Results for crystals of space group Fm-3m: effective hole mass, minimum optical phonon frequency, volume per atom and effective electron mass

The table lists the effective hole mass, minimum optical phonon frequency, volume per atom and effective electron mass of 10 crystals of space group Fm-3m, calculated with PBEsol in VASP 6.6.1.

```
crystal      hole mass (mₑ)  min. optical phonon at Γ (cm⁻¹)  volume per atom (Å³)  electron mass (mₑ)
LaLuAl2O6              0.77                          -266.11                10.274                 0.5
ZrHfSn2O6              0.38                          -200.86                13.910                 0.2
LaTaSn2O6              0.44                          -232.08                15.684                 0.3
Cs2LiIrC6N6            2.16                           -57.01                19.056                 0.6
Li2PtCl6               1.97                          -180.76                22.952                 0.5
Cs2AgAsCl6             0.37                            47.44                27.242                 0.3
Rb2AgSbCl6             0.35                           -47.41                28.980                 0.3
K3PCl6                 1.35                           -64.90                29.363                 0.6
Cs2NaBiBr6             1.85                           -25.71                36.760                 0.4
Rb2LuAgI6              0.47                           -28.99                40.495                 0.2
```

The minimum optical phonon frequency mostly increases along with the volume per atom, with some exceptions. K3PCl6 is an exception to this: its volume per atom is larger than that of Cs2AgAsCl6 (29.363 Å³ against 27.242 Å³), yet its minimum optical phonon frequency is lower (-64.90 cm⁻¹ against 47.44 cm⁻¹). In the phonon frequency table, a negative value stands for an imaginary frequency, which indicates that the structure is unstable as given.